### Calculated maximum atomic spin moment and Fermi velocity for crystals of two elements

For 6 crystals of two elements, the maximum atomic spin moment and Fermi velocity were calculated at the LDA level using SIESTA. The results are collected in the following table. Before the calculations, each structure was relaxed using PBEsol.

| crystal | structure | max. spin moment of an atom (μB) | mean Fermi velocity (×10⁵ m/s) |
|---|---|---|---|
| CoRh | C2/m | 1.6 | 2.660 |
| FeNi | I4_1/amd | 2.5 | 2.503 |
| CoRh | WC type | 1.7 | 3.063 |
| FeCo | Cmme | 2.4 | 2.517 |
| NiAg | WC type | 0.3 | 2.979 |
| CoRu | R-3m | 0.0 | 3.997 |

In general, the higher the Fermi velocity, the smaller the maximum atomic spin moment, although the trend is not strict. Compare CoRh (WC type) and CoRh (C2/m): the Fermi velocity is 3.063 ×10⁵ m/s for CoRh (WC type) and 2.660 ×10⁵ m/s for CoRh (C2/m), so CoRh (WC type) has the higher Fermi velocity. Its maximum atomic spin moment, however, is larger: 1.7 μB against 1.6 μB. The Fermi velocity ranges from 2.503 ×10⁵ m/s for FeNi to 3.997 ×10⁵ m/s for CoRu.